### Calculated volume per atom, maximum zone-centre phonon frequency without LO shift and lattice parameter c of crystals of space group Pmm2 that contain iodine

Calculated values of volume per atom, maximum zone-centre phonon frequency without LO shift and lattice parameter c are reported here for 7 crystals of space group Pmm2 that contain iodine. All calculations used PBE as implemented in GPAW.

| crystal | volume per atom (Å³) | max. phonon at Γ, no LO shift (cm⁻¹) | c (Å) |
|---|---|---|---|
| CaMgAsI | 37.3 | 325 | 6.87 |
| CaCdAsI | 39.8 | 228 | 6.84 |
| BaPbPI | 48.9 | 249 | 8.50 |
| CaPbPI | 42.1 | 275 | 8.37 |
| BaPbAsI | 51.3 | 163 | 8.39 |
| CaZnAsI | 36.4 | 274 | 6.78 |
| SrPbPI | 45.5 | 261 | 8.47 |

A larger lattice parameter c mostly goes with a larger volume per atom in this table. Compared with CaCdAsI, CaMgAsI has a larger lattice parameter c (6.87 Å against 6.84 Å) but a smaller volume per atom (37.3 Å³ against 39.8 Å³), contrary to the tendency.

The largest lattice parameter c in the table belongs to BaPbPI (8.50 Å), the smallest to CaZnAsI (6.78 Å). Going down the group in CaPbPI 8.37 Å, SrPbPI 8.47 Å, BaPbPI 8.50 Å, the lattice parameter c becomes larger each time. Similar lattice parameter c does not imply similar volume per atom: CaPbPI (8.37 Å, 42.1 Å³) and BaPbAsI (8.39 Å, 51.3 Å³) are an example.